# Band gaps across crystals of space group R3m that contain chlorine

The table lists the band gaps of 13 crystals of space group R3m that contain chlorine, which we calculate with LDA in GPAW. Before these calculations, the crystal structures are relaxed with PBE+D3(BJ). Only the mean atomic mass derives from the formula itself, not from the calculations.

```
crystal,band gap (eV),mean atomic mass (u)
LiInNCl,1.02,42.80
InAuNCl,0.00,90.31
LiInPCl,0.94,47.05
InCuNCl,0.00,56.96
LiGaNCl,2.26,31.53
LiYNCl,3.37,36.33
AgAuCl2O8,1.10,41.98
LiAlNCl,4.14,20.84
Zn2NCl,0.00,45.05
TaAsCl,0.00,97.11
In2PCl,1.09,74.02
AuBiAsCl,0.54,129.08
InBiPCl,0.00,97.56
```

In most cases, the crystal with the larger band gap has the lower mean atomic mass. Compared with Zn2NCl, In2PCl has a larger band gap (1.09 eV against 0.00 eV) but a higher mean atomic mass (74.02 u against 45.05 u), contrary to the trend. For the 5 crystals that contain lithium, we find a mean band gap of 2.35 eV. The remaining crystals average 0.34 eV.